### Calculated minimum direct gaps of crystals of space group Pm

Calculations with PBE0 in VASP provide the minimum direct gaps of the 15 crystals of space group Pm gathered in the table below. The crystal structures used here had been relaxed beforehand with r2SCAN. The column of mean atomic masses is derived from the formulae and does not depend on the calculations.

\begin{tabular}{lrr}
\hline
crystal & minimum direct gap (eV) & mean atomic mass (u) \\
\hline
NaLiH2S2 & 5.29 & 16.0 \\
ScAlGa2N4 & 4.72 & 33.4 \\
ScAl3Ga4N8 & 4.71 & 32.3 \\
Mg3ZnSeS3 & 4.45 & 39.2 \\
HfTi2SiO8 & 4.10 & 35.9 \\
NaCuH2S2 & 3.69 & 25.4 \\
HfWO5 & 3.68 & 63.2 \\
WPbO5 & 3.59 & 67.3 \\
NaAgH2S2 & 3.53 & 32.8 \\
WGeO5 & 3.34 & 48.1 \\
ZnPb3SeS3 & 2.87 & 107.8 \\
NaAuH2S2 & 2.85 & 47.7 \\
YSc4In3N8 & 2.81 & 45.3 \\
Mg2BeCd2HgTe6 & 2.57 & 104.1 \\
SiGe5P8 & 1.19 & 45.6 \\
\hline
\end{tabular}

The minimum direct gaps range from 1.19 eV for SiGe5P8 up to 5.29 eV for NaLiH2S2. The minimum direct gap broadly moves against the mean atomic mass, so that crystals whose mean atomic mass is higher tend to have a minimum direct gap that is smaller. The tendency does not hold everywhere. Compared with YSc4In3N8, WPbO5 has the higher mean atomic mass (67.3 u against 45.3 u) but a minimum direct gap that is larger, 3.59 eV against 2.81 eV. Where a single element is replaced by the next one down its group, the minimum direct gap falls each time, as the series NaCuH2S2 3.69 eV, NaAgH2S2 3.53 eV, NaAuH2S2 2.85 eV shows.